We calculated the density of states near the Fermi level and mean nearest-neighbour distance of 8 films with (110) faces with r2SCAN, using GPAW, and collected the results in the table.

\begin{tabular}{lrrrr}
\hline
crystal & crystal structure & film & DOS within 0.2 eV of the Fermi level (states/eV per atom) & mean nearest-neighbour distance (Å) \\
\hline
Ti2AlCu(110) & Pmmm & 4.6 Å & 1.150 & 2.5781 \\
NaBi(110) & P4/mmm & 9.6 Å & 0.352 & 3.2627 \\
VWSi2Ge2(110) & P4/mmm & 9.1 Å & 0.755 & 2.5397 \\
TaVRu2(110) & P4/mmm & 6.2 Å & 0.957 & 2.5818 \\
Li(110) & bcc & 7.3 Å & 0.483 & 2.9294 \\
Ti2Rh2BiAs(110) & – & 8 Å, Bi at the surface & 0.377 & 2.5116 \\
PtRu(110) & P4/mmm & 7.6 Å & 1.494 & 2.6031 \\
Ta(110) & bcc & 11.6 Å & 1.267 & 2.7963 \\
\hline
\end{tabular}

PtRu(110) has the highest density of states near the Fermi level, 1.494 states/eV per atom, and NaBi(110) the lowest, 0.352 states/eV per atom. Knowing the mean nearest-neighbour distance of a crystal here tells you little about its density of states near the Fermi level. TaVRu2(110) and PtRu(110) have nearly the same mean nearest-neighbour distance (2.5818 Å and 2.6031 Å), but their density of states near the Fermi level differs clearly: 0.957 states/eV per atom against 1.494 states/eV per atom.